Densities of states near the Fermi level: calculated values for crystals that contain gallium

For 9 crystals that contain gallium, the densities of states near the Fermi level were calculated with PBEsol in CP2K. The results are listed in the table below. The crystal structures were relaxed beforehand with PBE+D3(BJ). The mean atomic mass is not a calculated result. It follows directly from the chemical formula.

\begin{tabular}{lrrr}
\hline
crystal & structure & mean atomic mass (u) & DOS within 0.2 eV of the Fermi level (states/eV per atom) \\
\hline
GaPSe2S2 & P2/m & 53.79 & 0.324 \\
VGaSe2S2 & P2/m & 57.12 & 0.519 \\
VGaSe2S2 & Pm & 57.12 & 0.491 \\
GaAsSe2S2 & Pm & 61.12 & 0.503 \\
GaAsSe2S2 & P2/m & 61.12 & 0.525 \\
NbGaSe2S2 & P2/m & 64.12 & 0.292 \\
TaGaSe2S2 & P2/m & 78.79 & 0.212 \\
NbGaSe4 & P2/m & 79.75 & 0.351 \\
NbGaTe4 & P2/m & 112.17 & 0.538 \\
\hline
\end{tabular}

Knowing the mean atomic mass of a crystal in this table does not allow a useful estimate of its density of states near the Fermi level. TaGaSe2S2 and NbGaSe4 have nearly the same mean atomic mass (78.79 u and 79.75 u) but clearly different densities of states near the Fermi level (0.212 states/eV per atom and 0.351 states/eV per atom).